# Computed longitudinal speed of sound, elastic constant C44 and lattice parameter a for a set of crystals of the Cu3Au type

Here the calculated longitudinal speed of sound, elastic constant C44 and lattice parameter a are shown for 14 crystals of the Cu3Au type. The values come from PBEsol calculations carried out in VASP.

<table>
<tr><th>crystal</th><th>longitudinal speed of sound (km/s)</th><th>C44 (GPa)</th><th>a (Å)</th></tr>
<tr><td>ThRh3</td><td>4.832</td><td>97</td><td>4.070</td></tr>
<tr><td>Fe3Sn</td><td>5.401</td><td>107</td><td>3.742</td></tr>
<tr><td>Ni3Ru</td><td>6.260</td><td>152</td><td>3.546</td></tr>
<tr><td>LuIn3</td><td>3.305</td><td>30</td><td>4.526</td></tr>
<tr><td>ScGa3</td><td>4.740</td><td>42</td><td>4.048</td></tr>
<tr><td>Mg3Sn</td><td>4.703</td><td>24</td><td>4.445</td></tr>
<tr><td>VIr3</td><td>5.950</td><td>288</td><td>3.796</td></tr>
<tr><td>Pt3Sn</td><td>4.225</td><td>79</td><td>4.006</td></tr>
<tr><td>CoCu3</td><td>5.212</td><td>98</td><td>3.545</td></tr>
<tr><td>AuRh3</td><td>5.148</td><td>127</td><td>3.856</td></tr>
<tr><td>TiPd3</td><td>5.694</td><td>127</td><td>3.866</td></tr>
<tr><td>Pt3Ru</td><td>4.880</td><td>151</td><td>3.878</td></tr>
<tr><td>CoPd3</td><td>5.199</td><td>113</td><td>3.798</td></tr>
<tr><td>GaRu3</td><td>5.476</td><td>79</td><td>3.787</td></tr>
</table>

- As a general tendency, the longitudinal speed of sound and the lattice parameter a move in opposite directions: crystals whose longitudinal speed of sound is higher usually have a smaller lattice parameter a.
- One exception is VIr3 compared with CoCu3: its longitudinal speed of sound is higher, 5.950 km/s against 5.212 km/s, but its lattice parameter a of 3.796 Å is larger than the 3.545 Å of CoCu3.
- The comparison of ThRh3 with Pt3Sn gives a further exception. Although ThRh3 reaches a higher longitudinal speed of sound of 4.832 km/s, compared with 4.225 km/s for Pt3Sn, its lattice parameter a (4.070 Å) is larger than that of Pt3Sn (4.006 Å).